Table of effective hole mass, effective electron mass and band gap for crystals of space group Pm

Here 8 crystals of space group Pm are listed with effective hole mass, effective electron mass and band gap. These values were calculated in VASP 6.6.1 with optB86b-vdW. Relaxation of the structures was done separately, with r2SCAN.

```
crystal	hole mass (mₑ)	electron mass (mₑ)	band gap (eV)
TaNb2SbO10	1.76	0.695	1.38
TaNb2AsO10	1.72	0.777	0.35
HfSi7C8	1.29	0.439	1.57
Y3AlN4	0.79	0.343	1.80
Si7SnC8	0.66	0.352	1.58
Ga3AlN4	0.60	0.214	2.45
Sc3AlN4	0.42	0.575	0.99
AlIn3N4	0.18	0.073	0.39
```

The table shows a tendency. As the effective hole mass grows, the effective electron mass mostly grows as well. Compare Y3AlN4 with Sc3AlN4. The effective hole mass of Y3AlN4 is larger: 0.79 mₑ against 0.42 mₑ. The effective electron mass of Y3AlN4 is smaller: 0.343 mₑ against 0.575 mₑ. Crystals that contain nitrogen number 4. Their effective hole mass averages 0.50 mₑ. The rest average 1.36 mₑ. The effective hole mass is largest for TaNb2SbO10 (1.76 mₑ). It is smallest for AlIn3N4 (0.18 mₑ).